Here are 12 crystals of space group R-3m. Their elastic constant C13 and maximum zone-centre phonon frequency without LO shift were calculated with PET-OMat-S+D3(BJ) in UPET.

```json
[
  {"crystal": "MgGa2Se4", "C13 (GPa)": 9.12, "max. phonon at Γ, no LO shift (cm⁻¹)": 314.0},
  {"crystal": "CsPt2Te3", "C13 (GPa)": 14.32, "max. phonon at Γ, no LO shift (cm⁻¹)": 186.4},
  {"crystal": "Sc2Se3", "C13 (GPa)": 16.38, "max. phonon at Γ, no LO shift (cm⁻¹)": 294.1},
  {"crystal": "PbBi6S10", "C13 (GPa)": 23.61, "max. phonon at Γ, no LO shift (cm⁻¹)": 263.9},
  {"crystal": "Bi2Se3", "C13 (GPa)": 25.61, "max. phonon at Γ, no LO shift (cm⁻¹)": 177.5},
  {"crystal": "LiInCl4", "C13 (GPa)": 28.32, "max. phonon at Γ, no LO shift (cm⁻¹)": 345.5},
  {"crystal": "BaTa2Nb2O11", "C13 (GPa)": 51.25, "max. phonon at Γ, no LO shift (cm⁻¹)": 973.2},
  {"crystal": "MgPbN2", "C13 (GPa)": 54.10, "max. phonon at Γ, no LO shift (cm⁻¹)": 489.1},
  {"crystal": "Ge5SnN8", "C13 (GPa)": 74.71, "max. phonon at Γ, no LO shift (cm⁻¹)": 790.1},
  {"crystal": "Y2Sc3N5", "C13 (GPa)": 87.49, "max. phonon at Γ, no LO shift (cm⁻¹)": 611.5},
  {"crystal": "ZnSiN2", "C13 (GPa)": 132.76, "max. phonon at Γ, no LO shift (cm⁻¹)": 734.1},
  {"crystal": "Hf3Si3N8", "C13 (GPa)": 151.16, "max. phonon at Γ, no LO shift (cm⁻¹)": 898.2}
]
```

The highest maximum zone-centre phonon frequency without LO shift belongs to BaTa2Nb2O11 (973.2 cm⁻¹) and the lowest to Bi2Se3 (177.5 cm⁻¹). Crystals with a higher maximum zone-centre phonon frequency without LO shift mostly have a higher elastic constant C13 too. MgGa2Se4 and Bi2Se3 go against this: MgGa2Se4 has the higher maximum zone-centre phonon frequency without LO shift (314.0 cm⁻¹ vs 177.5 cm⁻¹), yet its elastic constant C13 is lower (9.12 GPa vs 25.61 GPa). Averaged over the 5 crystals that contain nitrogen, the maximum zone-centre phonon frequency without LO shift is 704.6 cm⁻¹, against 364.9 cm⁻¹ for the rest.